We use the unnamed code to calculate, with r2SCAN+rVV10, the volume per atom and Fermi velocity of 8 crystals of three elements. The table collects the results.

\begin{tabular}{lrrr}
\hline
crystal & structure & volume per atom (Å³) & mean Fermi velocity (×10⁵ m/s) \\
\hline
TiTaC2 & P4/mmm & 10.601 & 7.2 \\
Al2CoIr & Heusler & 12.392 & 3.4 \\
Al2RhRu & Heusler & 13.092 & 9.0 \\
Al2CuIr & Heusler & 13.223 & 8.5 \\
Al2RhIr & Heusler & 13.226 & 4.7 \\
NbAlRh2 & P4/mmm & 14.323 & 6.1 \\
TiAl2Ir & I4/mmm & 14.435 & 3.3 \\
InAgAu2 & I-4m2 & 18.004 & 11.6 \\
\hline
\end{tabular}

InAgAu2 has the largest volume per atom in the table, 18.004 Å³, and TiTaC2 has the smallest volume per atom, 10.601 Å³. We see no clear link between the volume per atom and the Fermi velocity here.